Crystals of four elements compared by mean nearest-neighbour distance, formation energy and density

The table lists 14 crystals of four elements with their mean nearest-neighbour distance, formation energy and density. We calculate all values with PBE in the unnamed code.

| crystal | structure | mean nearest-neighbour distance (Å) | formation energy (eV/atom) | density (g/cm³) |
|---|---|---|---|---|
| Y2Sc3Al3N8 | Pmm2 | 2.163 | -1.369 | 4.622 |
| Zr3TiAl3Sn | Pm | 2.916 | -0.407 | 5.591 |
| TiNbNi2Si4 | P2/m | 2.443 | -0.454 | 5.598 |
| Sc2TaNbO8 | P2 | 1.959 | -3.131 | 5.717 |
| BaSrNb2O6 | P4/mmm | 2.212 | -2.836 | 6.147 |
| Zn2PbSe2S | P-3m1 | 2.728 | -0.429 | 6.786 |
| Hf2TiNbO8 | C2/m | 2.034 | -3.065 | 7.114 |
| ZnCuPb2O4 | P4/mmm | 2.043 | -0.839 | 7.648 |
| SrRu2PbO6 | P4mm | 2.146 | -1.325 | 7.844 |
| LaFe2Ir2As12 | C2/m | 2.437 | -0.463 | 8.269 |
| HfNb3C2N2 | P-6m2 | 2.227 | -0.961 | 9.399 |
| ZrTa2Nb2N5 | R3m | 2.207 | -1.069 | 10.669 |
| PdIrRu2Si2 | P-6m2 | 2.508 | -0.277 | 11.207 |
| LaGd3Pt4Bi4 | P-43m | 2.945 | -1.019 | 11.559 |

As a rule, a larger mean nearest-neighbour distance comes with a higher formation energy. The rule is a tendency, not a law. An exception is BaSrNb2O6 against ZnCuPb2O4. Its mean nearest-neighbour distance is larger (2.212 Å against 2.043 Å), yet its formation energy is lower (-2.836 eV/atom against -0.839 eV/atom). The mean nearest-neighbour distance of LaGd3Pt4Bi4 is 2.945 Å. This is the largest value here. The smallest value belongs to Sc2TaNbO8, at 1.959 Å. The mean nearest-neighbour distance of Hf2TiNbO8 is 2.034 Å. The mean nearest-neighbour distance of ZnCuPb2O4 is 2.043 Å, nearly the same. Yet the formation energy is -3.065 eV/atom for Hf2TiNbO8 and -0.839 eV/atom for ZnCuPb2O4.